### The density, mean nearest-neighbour distance and minimum direct gap of crystals that contain carbon

The table lists the density, mean nearest-neighbour distance and minimum direct gap of 13 crystals that contain carbon, calculated with AM05 in VASP 6.6.1. The column for mean atomic mass reflects only the formula of each crystal, not any calculated property.

| crystal | mean atomic mass (u) | density (g/cm³) | mean nearest-neighbour distance (Å) | minimum direct gap (eV) |
|---|---|---|---|---|
| BC2N (Pmm2) | 12.2 | 3.5 | 1.543 | 1.78 |
| MgCN2 (R-3m) | 16.1 | 2.4 | 1.473 | 4.65 |
| CaCN2 (R-3m) | 20.0 | 2.3 | 1.540 | 4.35 |
| Mg2C (antifluorite) | 20.2 | 2.5 | 2.350 | 1.48 |
| Al2CO (P-6m2) | 20.5 | 3.2 | 1.994 | 1.88 |
| CaC2 (I4/mmm) | 21.4 | 2.3 | 1.691 | 2.23 |
| Na2Mg2CS (P4mm) | 23.1 | 2.1 | 2.454 | 0.88 |
| Ge2CO6 (C222) | 28.1 | 3.5 | 1.552 | 3.15 |
| SrC2 (I4/mmm) | 37.2 | 3.3 | 1.760 | 2.35 |
| ZrC (zinc blende) | 51.6 | 5.3 | 2.185 | 0.50 |
| BaC2 (I4/mmm) | 53.8 | 3.9 | 1.831 | 2.23 |
| TaRuCN (R3m) | 77.0 | 12.1 | 2.059 | 0.44 |
| HfC (zinc blende) | 95.3 | 10.2 | 2.161 | 0.20 |

Among the crystals listed, Na2Mg2CS has the largest mean nearest-neighbour distance, at 2.454 Å, and MgCN2 the smallest mean nearest-neighbour distance, at 1.473 Å. A larger mean nearest-neighbour distance tends to go with a smaller minimum direct gap, although not in every case. One departure from the trend concerns Mg2C and TaRuCN. The mean nearest-neighbour distance is 2.350 Å for Mg2C and 2.059 Å for TaRuCN, while the minimum direct gap is 1.48 eV and 0.44 eV respectively, so the minimum direct gap of Mg2C is larger. The mean nearest-neighbour distance increases steadily down the group in the series CaC2 1.691 Å, SrC2 1.760 Å, BaC2 1.831 Å.